Summary of lattice parameter a, lattice parameter b, maximum atomic spin moment and band gap on the k-point mesh for crystals of space group Pmc2_1 that contain boron

Using VASP with PBE+U, we calculated the lattice parameter a, lattice parameter b, maximum atomic spin moment and band gap on the k-point mesh of 6 crystals of space group Pmc2_1 that contain boron. The table summarizes the values. Zero stands for any gap under 0.1 eV.

```
crystal    a (Å)  b (Å)  max. spin moment of an atom (μB)  gap on the k-point mesh (eV)
CaGdPt2B2   4.37  7.271                               7.0                           0.0
HfMn3B2O8   3.38  9.437                               4.6                           2.8
TiMn3B2O8   3.23  9.640                               4.6                           1.3
MnNi3B2O8   3.07  9.432                               3.5                           0.2
ScNiBO4     3.24  9.562                               1.8                           3.2
VZn3B2O8    3.16  9.530                               1.1                           1.7
```

The largest lattice parameter a in the table belongs to CaGdPt2B2 (4.37 Å), and the smallest belongs to MnNi3B2O8 (3.07 Å). In most cases, a larger lattice parameter a goes together with a larger maximum atomic spin moment.

Comparing ScNiBO4 with TiMn3B2O8 shows an exception. The lattice parameter a of ScNiBO4 is larger (3.24 Å against 3.23 Å), while its maximum atomic spin moment is smaller (1.8 μB against 4.6 μB). Two crystals with nearly equal lattice parameter a are TiMn3B2O8 (3.23 Å) and ScNiBO4 (3.24 Å). Their maximum atomic spin moment still differs clearly: 4.6 μB for TiMn3B2O8, 1.8 μB for ScNiBO4.